# Calculated values of outward shift of the neighbours and defect formation energy across antimony vacancies

Below we give the outward shift of the neighbours and defect formation energy for 13 antimony vacancies, as calculated with LDA in VASP 6.6.1.

```
crystal     crystal structure                                                       defect  mean outward shift of neighbours (Å)  defect formation energy (eV)
In3Sb              Cu3Au type                                 Sb vacancy, cell of 31 atoms                                 -0.07                         0.307
In2SbAs3                P-6m2                                 Sb vacancy, cell of 23 atoms                                  0.02                         1.330
Sb4Te3S3                 C2/m                   Sb vacancy (site 2 of 2), cell of 29 atoms                                  0.01                         1.526
BiSbTe3                     –                          Sb vacancy, sheet, cell of 19 atoms                                 -0.47                         1.555
In6Sb2As3P               Pmm2                   Sb vacancy (site 2 of 2), cell of 23 atoms                                 -0.32                         1.977
Sb2TeSe2                    –  Sb vacancy (next to 3 Se and 3 Te), sheet, cell of 34 atoms                                 -0.19                         2.004
Ga6Sb5P                    Cm                   Sb vacancy (site 3 of 5), cell of 23 atoms                                 -0.35                         2.373
LiZnSb                 P6_3mc                                 Sb vacancy, cell of 23 atoms                                 -0.15                         2.570
AlGa3Sb4                  R3m                   Sb vacancy (site 4 of 4), cell of 31 atoms                                 -0.42                         2.866
GaAlSb2                   R3m         Sb vacancy (next to 1 Al and 3 Ga), cell of 27 atoms                                 -0.41                         3.251
Al3Ga2Sb5                 R3m                   Sb vacancy (site 2 of 5), cell of 29 atoms                                 -0.43                         3.277
Li6SbAs                  R-3m                                 Sb vacancy, cell of 31 atoms                                  0.04                         3.728
TiMnPd2Sb2                R3m                   Sb vacancy (site 2 of 2), cell of 23 atoms                                 -0.02                         3.819
```

No systematic connection between defect formation energy and outward shift of the neighbours appears in these data. The Sb vacancy in Sb4Te3S3 and the Sb vacancy in BiSbTe3 show that a similar defect formation energy (1.526 eV, 1.555 eV) does not imply a similar outward shift of the neighbours (0.01 Å, -0.47 Å).